# Exercise: maximum instantaneous d-shell moment and maximum lasting d-shell moment for a set of crystals that contain iron

The values in the table were not taken from experiment but calculated with PBEsol+DMFT in w2dynamics: they gave the maximum instantaneous d-shell moment and maximum lasting d-shell moment of 11 crystals that contain iron. The structures used here had first been relaxed with a different method, PBEsol. The DMFT results are for the paramagnetic state at 600 K.

```
crystal	structure	max. instantaneous moment of a d shell (μB)	max. lasting moment of a d shell (μB)
Mn2FeNi	P2/m	2.5	1.456
FeSbTe	P2_1/c	1.6	0.072
Al3Fe2Ni3	Amm2	2.6	2.278
FeSiPb	Ima2	2.0	1.039
Mn3Fe3Ge2	Pmmn	2.9	2.522
FeSn	CsCl type	1.8	0.503
Mn2FeC6N6	P-31m	4.8	4.728
MnFeCo2Ni	Fmm2	2.6	1.730
Mn3FeIr12	Im-3m	2.5	1.491
FeSbO3	R3c	4.7	4.708
Mn3Fe	Fm-3m	2.5	1.599
```

The largest maximum lasting d-shell moment in the table belonged to Mn2FeC6N6, at 4.728 μB, while FeSbTe had the smallest maximum lasting d-shell moment, at 0.072 μB. The table showed a tendency for the maximum lasting d-shell moment to be larger in crystals whose maximum instantaneous d-shell moment was larger.